# Comparing crystals that contain oxygen by band gap, formation energy, bulk modulus and shear modulus

For 7 crystals that contain oxygen, we calculated the band gap, formation energy, bulk modulus and shear modulus with PBE+D3(BJ), using VASP, and gathered the results in the table.

| crystal | structure | band gap (eV) | formation energy (eV/atom) | bulk modulus (GPa) | shear modulus (GPa) |
|---|---|---|---|---|---|
| LiHO | R3m | 4.95 | -1.579 | 53.47 | 27.43 |
| WMoO4 | P-6m2 | 0.44 | -1.902 | 106.52 | 58.75 |
| MgSn5O6 | Pmm2 | 0.18 | -1.514 | 37.43 | 22.54 |
| WMoS2O2 | P-6m2 | 0.00 | -1.295 | 80.52 | 47.92 |
| CuO | P4_2/mmc | 0.00 | -0.562 | 153.26 | 21.63 |
| AlHO2 | Pmn2_1 | 5.97 | -2.358 | 167.92 | 145.09 |
| ZnSn5O6 | Pm | 0.58 | -1.300 | 36.34 | 21.97 |

Look down the table and a trend appears: crystals whose formation energy is higher usually have a band gap that is smaller. Compare LiHO with WMoO4. LiHO has a higher formation energy, -1.579 eV/atom against -1.902 eV/atom, and still its band gap, at 4.95 eV, is larger than that of WMoO4, at 0.44 eV.